### Volume per atom and density across crystals that contain silver

Here are 11 crystals that contain silver with their volume per atom and density. The values come from PET-OMat-S+D3(BJ) calculations run in UPET 0.3.1.

| crystal | volume per atom (Å³) | density (g/cm³) |
|---|---|---|
| Ag4WO4 (I4/mmm) | 14.20 | 8.83 |
| InAgO2 (R-3m) | 14.99 | 7.05 |
| CuAgSe (Cmcm) | 18.59 | 7.46 |
| Ag3SbS3 (R3c) | 21.27 | 6.04 |
| Ag3AsSe3 (R3c) | 22.14 | 6.81 |
| AlAgSe2 (R-3m) | 22.73 | 5.35 |
| Zn2GaAgSe4 (I-42m) | 23.66 | 5.48 |
| Ba2AgSi3 (Fddd) | 25.92 | 4.98 |
| K2Ag2TeSe (P4mm) | 27.12 | 5.11 |
| GaAgTeSe (I2_12_12_1) | 27.38 | 5.82 |
| K2VAgTe4 (Fddd) | 32.43 | 4.78 |

- The density runs from 4.78 g/cm³ for K2VAgTe4 up to 8.83 g/cm³ for Ag4WO4.
- There is a rough inverse trend. A larger volume per atom usually comes with a lower density.
- Compare GaAgTeSe and AlAgSe2: GaAgTeSe has a volume per atom of 27.38 Å³ and AlAgSe2 one of 22.73 Å³, so GaAgTeSe has the larger volume per atom. Its density is higher, though: 5.82 g/cm³ for GaAgTeSe, 5.35 g/cm³ for AlAgSe2.
- Density is mean atomic mass over volume per atom. For GaAgTeSe the volume per atom is larger than for AlAgSe2, but the mean atomic mass is higher too, 96.0 u against 73.2 u, and by enough to make GaAgTeSe the denser of the two.
- Averaged over the 3 crystals that contain tellurium, the density is 5.24 g/cm³. For the rest it is 6.50 g/cm³.